Densities of states near the Fermi level for a set of crystals of three elements

This table holds calculated densities of states near the Fermi level for 7 crystals of three elements. The method is revTPSS, the program VASP 6.6.1. Before these calculations, all structures had been relaxed with r2SCAN. The mean atomic mass follows directly from each formula.

| crystal | structure | DOS within 0.2 eV of the Fermi level (states/eV per atom) | mean atomic mass (u) |
|---|---|---|---|
| MnCoPt6 | P4/mmm | 0.938 | 160.54 |
| Zn4As2Se | P-6m2 | 0.058 | 70.05 |
| Hf2TaN3 | Cm | 0.497 | 96.66 |
| Cd2AsI | P-6m2 | 0.212 | 106.66 |
| Ta3VC4 | Pmmm | 0.386 | 80.23 |
| NbAl5Pt2 | I4/mmm | 0.409 | 77.25 |
| Mg3Hg2O5 | Immm | 0.121 | 55.41 |

A higher density of states near the Fermi level tends to go with a higher mean atomic mass. Exceptions exist. For NbAl5Pt2, the density of states near the Fermi level is 0.409 states/eV per atom and the mean atomic mass 77.25 u, for Cd2AsI they are 0.212 states/eV per atom and 106.66 u, so the density of states near the Fermi level of NbAl5Pt2 is higher while its mean atomic mass is lower. The highest density of states near the Fermi level in the table belongs to MnCoPt6, 0.938 states/eV per atom, the lowest to Zn4As2Se, 0.058 states/eV per atom.